Calculations with r2SCAN in VASP were carried out for 9 crystals of space group Cm that contain nitrogen, and the resulting mean nearest-neighbour distance and effective electron mass are tabulated below.

\begin{tabular}{lrr}
\hline
crystal & mean nearest-neighbour distance (Å) & electron mass (mₑ) \\
\hline
Sc5InN6 & 2.148 & 0.56 \\
YSc2InN4 & 2.272 & 0.42 \\
ScAlGaIn3N6 & 2.007 & 0.20 \\
Al3InN4 & 1.920 & 0.26 \\
Ta3SbN4O4 & 1.946 & 1.65 \\
AlBN2 & 1.584 & 0.75 \\
ScIn3N4 & 2.135 & 0.15 \\
Al2GaIn5N8 & 2.000 & 0.12 \\
GaAlN2 & 1.902 & 0.26 \\
\hline
\end{tabular}

At one end of the range lies YSc2InN4, whose mean nearest-neighbour distance of 2.272 Å is the largest in the table. At the other end lies AlBN2, with 1.584 Å. If the crystals are sorted by mean nearest-neighbour distance, the values of effective electron mass show no recognisable trend. With mean nearest-neighbour distance values of 1.920 Å and 1.946 Å, Al3InN4 and Ta3SbN4O4 are nearly matched, but the effective electron mass of Al3InN4 (0.26 mₑ) differs clearly from that of Ta3SbN4O4 (1.65 mₑ).